Crystals that contain tantalum: calculated formation energy and volume per atom

For 12 crystals that contain tantalum, the formation energy and volume per atom were calculated with PBE in CP2K and are given in the table. A calculated result does not prove that a crystal can be made. Some of the crystals in this set exist only on paper.

```json
[
  {"crystal": "TaNbMo2As4", "structure": "Pm", "formation energy (eV/atom)": -0.3710, "volume per atom (Å³)": 17.30},
  {"crystal": "TiTaSiGe", "structure": "Pm", "formation energy (eV/atom)": -0.4427, "volume per atom (Å³)": 15.77},
  {"crystal": "TaSi2", "structure": "Fddd", "formation energy (eV/atom)": -0.4575, "volume per atom (Å³)": 14.80},
  {"crystal": "TaCr5N6", "structure": "C2/m", "formation energy (eV/atom)": -0.6201, "volume per atom (Å³)": 8.63},
  {"crystal": "TaNb2C3", "structure": "Immm", "formation energy (eV/atom)": -0.6424, "volume per atom (Å³)": 11.29},
  {"crystal": "Li2TaNbSe6", "structure": "R-3", "formation energy (eV/atom)": -0.7607, "volume per atom (Å³)": 22.15},
  {"crystal": "Ta3AsP2", "structure": "Imm2", "formation energy (eV/atom)": -0.8364, "volume per atom (Å³)": 16.41},
  {"crystal": "Hf2Ta2NbC5", "structure": "Imm2", "formation energy (eV/atom)": -0.8671, "volume per atom (Å³)": 11.65},
  {"crystal": "Ta5VC2N4", "structure": "Cm", "formation energy (eV/atom)": -0.9822, "volume per atom (Å³)": 11.38},
  {"crystal": "Li5TaSe5", "structure": "C2/m", "formation energy (eV/atom)": -1.0083, "volume per atom (Å³)": 21.63},
  {"crystal": "TaOsAs2O8", "structure": "I-4", "formation energy (eV/atom)": -1.2252, "volume per atom (Å³)": 11.46},
  {"crystal": "Ba2TaSbO6", "structure": "P4/mmm", "formation energy (eV/atom)": -2.4355, "volume per atom (Å³)": 15.82}
]
```

The table shows no clear relation between the formation energy and the volume per atom.